### Crystals of space group P2 that contain oxygen: calculated lattice parameter a and band gap

Listed below are the calculated lattice parameter a and band gap of 16 crystals of space group P2 that contain oxygen. All values come from PBE calculations carried out in the unnamed code.

| crystal | a (Å) | band gap (eV) |
|---|---|---|
| LuYTa2O8 | 5.1127 | 4.187 |
| YScTa2O8 | 4.9769 | 4.164 |
| Sc2TaNbO8 | 4.8371 | 3.641 |
| YScNb2O8 | 4.9911 | 3.560 |
| Hf2TiSnO8 | 5.5839 | 3.085 |
| Ta4Sb3AsO16 | 5.6042 | 3.026 |
| Ta4SbAs3O16 | 5.5464 | 2.899 |
| GeSnO4 | 6.0873 | 2.249 |
| WSn3O8 | 5.0276 | 0.626 |
| Na5In3O4 | 4.2647 | 0.000 |
| In3Ag5O4 | 4.8065 | 0.000 |
| HfV2WO8 | 5.5204 | 0.000 |
| HfV2MoO8 | 5.4754 | 0.000 |
| In3Cu5O4 | 4.5303 | 0.000 |
| HfTi2RuO8 | 5.5042 | 0.000 |
| HfNbV2O8 | 5.5095 | 0.000 |

In this set of crystals, the lattice parameter a does not follow the band gap in any recognizable way. For the 3 crystals that contain indium, the lattice parameter a averages 4.5338 Å. The other crystals average 5.3674 Å. The lattice parameter a ranges from 4.2647 Å for Na5In3O4 to 6.0873 Å for GeSnO4.

Measured band gaps are usually larger than those calculated with PBE.